**Crystals of space group Imm2 that contain antimony, with formation energy, mean nearest-neighbour distance and density**

Given below are formation energy, mean nearest-neighbour distance and density of 17 crystals of space group Imm2 that contain antimony, as calculated with PET-OMat-S using UPET.

| crystal | formation energy (eV/atom) | mean nearest-neighbour distance (Å) | density (g/cm³) |
|---|---|---|---|
| In2AuSb3 | -0.0009 | 2.75 | 6.391 |
| Al2GaIn2Sb5 | -0.1224 | 2.73 | 4.910 |
| In7Sb4P3 | -0.1231 | 2.72 | 5.136 |
| Al2InSb3 | -0.1279 | 2.72 | 4.597 |
| Al4GaSb5 | -0.1446 | 2.70 | 4.326 |
| In3Sb2P | -0.1293 | 2.69 | 5.214 |
| In3SbAsP | -0.1628 | 2.68 | 5.152 |
| Al2In3Sb3P2 | -0.1603 | 2.63 | 4.612 |
| AlSb2P3 | -0.0011 | 2.55 | 4.841 |
| Al3SbAs2 | -0.3519 | 2.52 | 3.809 |
| Ga2SbAs2P | -0.0308 | 2.49 | 4.650 |
| Al5SbAs2P2 | -0.4392 | 2.47 | 3.294 |
| In2BSbAs2 | 0.0300 | 2.33 | 5.598 |
| In3SbN2 | 0.1520 | 2.32 | 6.517 |
| GaIn2SbN2 | 0.0743 | 2.18 | 6.370 |
| B3SbAsP | 0.0829 | 2.08 | 4.941 |
| Sb3N5 | 0.6962 | 2.04 | 6.471 |

Where the formation energy is higher, the density is usually higher as well. The trend is not followed by AlSb2P3 and In3Sb2P. The formation energy of AlSb2P3 is higher (-0.0011 eV/atom, against -0.1293 eV/atom for In3Sb2P), while the density of AlSb2P3, at 4.841 g/cm³, is lower than the 5.214 g/cm³ of In3Sb2P. One more exception concerns Ga2SbAs2P and In3SbAsP. The formation energy is higher for Ga2SbAs2P (-0.0308 eV/atom) than for In3SbAsP (-0.1628 eV/atom), while the density of Ga2SbAs2P (4.650 g/cm³) is lower than that of In3SbAsP (5.152 g/cm³).